For this part of the report, 9 crystals of space group Fm-3m that contain iron were calculated with PET-OMat-S in UPET, and their volume per atom and density are given in the table. No calculation was needed for the mean atomic mass, as it was obtained from the formula of each crystal.

| crystal | mean atomic mass (u) | volume per atom (Å³) | density (g/cm³) |
|---|---|---|---|
| Mg2FeH6 | 12.28 | 7.29 | 2.80 |
| Fe3Ni | 56.56 | 11.49 | 8.18 |
| Fe8CN | 47.28 | 10.64 | 7.38 |
| Sr2FeMoO6 | 42.30 | 12.76 | 5.51 |
| AlFeBi2O6 | 59.68 | 11.02 | 9.00 |
| Mn6FeIrN2 | 60.57 | 10.98 | 9.16 |
| Fe3Pb | 93.68 | 14.58 | 10.67 |
| Mn3Fe | 55.16 | 11.34 | 8.08 |
| Cr3Fe | 52.96 | 11.46 | 7.67 |

The order of the crystals by mean atomic mass matched their order by density without a single exception.